The table collects the calculated band gap and volume per atom of 12 crystals that contain nitrogen, obtained with HSE06+D3 as implemented in VASP.

| crystal | structure | band gap (eV) | volume per atom (Å³) |
|---|---|---|---|
| HgH14C14N2Cl2O | P-1 | 2.91 | 11.20 |
| H2C4SN | P2_1/c | 3.87 | 12.10 |
| AsNF2 | Cmc2_1 | 4.98 | 15.58 |
| ZnH14C14N2Cl2O | P-1 | 2.84 | 10.84 |
| H4SeCN2 | P2_1/c | 4.90 | 13.05 |
| H4CN2O | P2_1/c | 6.31 | 8.92 |
| H4C9N2O | C2/m | 2.87 | 9.86 |
| HgH4C3I2N | P-1 | 3.48 | 18.80 |
| H3C4S3N | P2_1/c | 1.27 | 14.19 |
| TeH4CN2 | P2_1/c | 4.14 | 14.96 |
| SiH22C16Br6N2F2 | P-1 | 3.64 | 12.14 |
| TeH4CN2 | Pnma | 3.68 | 14.11 |

Values of the band gap range from 1.27 eV for H3C4S3N to 6.31 eV for H4CN2O. Within this set, the band gap cannot be inferred from the volume per atom, as no clear trend connects the two. Nearly matching volumes per atom (14.19 Å³ and 14.11 Å³) are found for H3C4S3N and TeH4CN2 (Pnma), yet their band gaps of 1.27 eV and 3.68 eV are clearly distinct.